Table of work function and density of states near the Fermi level for films that contain germanium

Below are 18 films that contain germanium with their work function and density of states near the Fermi level, each calculated with LDA using CP2K. Before these calculations, each structure was relaxed with PBE.

```
crystal,crystal structure,film,work function (eV),DOS within 0.2 eV of the Fermi level (states/eV per atom)
TiCo6Ge6(10-11),P6/mmm,7.6 Å,4.8,0.850
CoNiSiGe(010),Pmn2_1,10.6 Å,4.7,0.787
TiSiGe(001),C2/c,4.4 Å,4.0,0.747
ZrTiGe2(11-20),P-6m2,5.9 Å,4.2,0.712
MnNi2Ge(110),Heusler,4.1 Å,4.2,0.683
MoSiGe(100),I4mm,8.2 Å,5.0,0.660
TiVGe4(110),F222,8.6 Å,4.1,0.660
CoNiSi3Ge(11-20),R3m,5.8 Å,4.9,0.650
CoNiGe2(010),Pmn2_1,21.3 Å,4.7,0.630
Zr2Si3Ge(100),C2,4.5 Å,4.2,0.597
TiNiGe2(010),Pmn2_1,11.8 Å,4.0,0.593
Si3GeC2(100),Imm2,4.9 Å,5.2,0.530
LaAlGe(110),I4_1md,7.7 Å,3.7,0.514
Ni2SiGe(010),Pmn2_1,16.0 Å,4.7,0.463
Ge3SnPb2(100),I-4m2,6.7 Å,4.7,0.392
Si3Ge5C2(010),Cm,5.5 Å,4.6,0.346
CrGeTe2(10-10),P-3m1,7.2 Å,4.5,0.319
Ge3C(11-20),P3m1,3.6 Å,4.3,0.191
```

The highest density of states near the Fermi level belongs to TiCo6Ge6(10-11), the lowest to Ge3C(11-20). There is no evident relation between density of states near the Fermi level and work function in these data. The density of states near the Fermi level averages 0.356 states/eV per atom over the 3 crystals that contain carbon and 0.617 states/eV per atom over all others.